For 6 crystals that contain oxygen, band gaps were computed with PBEsol+SOC, using VASP 6.6.1, and are collected below. No relaxation was part of these runs. The structures had already been relaxed with r2SCAN. Mean atomic mass comes from the chemical formula, not from the calculations.

| crystal | mean atomic mass (u) | band gap (eV) |
|---|---|---|
| TiGeO4 (I-4m2) | 30.75 | 2.40 |
| TiSnO4 (I-4m2) | 38.43 | 2.34 |
| TiSiO4 (I-4m2) | 23.32 | 2.07 |
| HfVO4 (P-42_1m) | 48.90 | 0.00 |
| Sr2MnO3 (Immm) | 46.36 | 0.00 |
| CoPtO2 (R-3m) | 71.50 | 0.00 |

- Crystals with a higher mean atomic mass tend to have a smaller band gap, though not in every case.
- An exception is TiGeO4 against TiSiO4. Its mean atomic mass is higher (30.75 u against 23.32 u), yet its band gap is larger (2.40 eV against 2.07 eV).
- The 3 crystals that contain titanium have a mean band gap of 2.27 eV, against 0.00 eV for the rest.